Crystals that contain selenium: Fermi velocity and density of states near the Fermi level

We calculated Fermi velocity and density of states near the Fermi level for 7 crystals that contain selenium with SCAN, using GPAW, and put the results in the table below. The geometries come from an earlier relaxation with PBEsol. The mean atomic mass is fixed by the formula alone and isn't an output of the calculations.

| crystal | mean atomic mass (u) | mean Fermi velocity (×10⁵ m/s) | DOS within 0.2 eV of the Fermi level (states/eV per atom) |
|---|---|---|---|
| Ni2SeS (P-6m2) | 57.10 | 3.845 | 0.60 |
| HgPbTeSe (R3m) | 153.59 | 6.031 | 0.25 |
| ScSe (rock salt) | 61.96 | 7.005 | 0.57 |
| GaTlTeSe (P4mm) | 120.17 | 7.134 | 0.36 |
| LaSe (rock salt) | 108.94 | 7.338 | 0.56 |
| AuSbSeS (Amm2) | 107.44 | 8.863 | 0.23 |
| TeSe (P4/mmm) | 103.29 | 13.217 | 0.59 |

The range of density of states near the Fermi level runs from 0.23 states/eV per atom for AuSbSeS up to 0.60 states/eV per atom for Ni2SeS. Mean atomic mass and density of states near the Fermi level mostly pull in opposite directions in this table. GaTlTeSe and AuSbSeS don't follow the trend. The mean atomic mass of GaTlTeSe is 120.17 u, that of AuSbSeS 107.44 u, yet GaTlTeSe has the higher density of states near the Fermi level: 0.36 states/eV per atom against 0.23 states/eV per atom.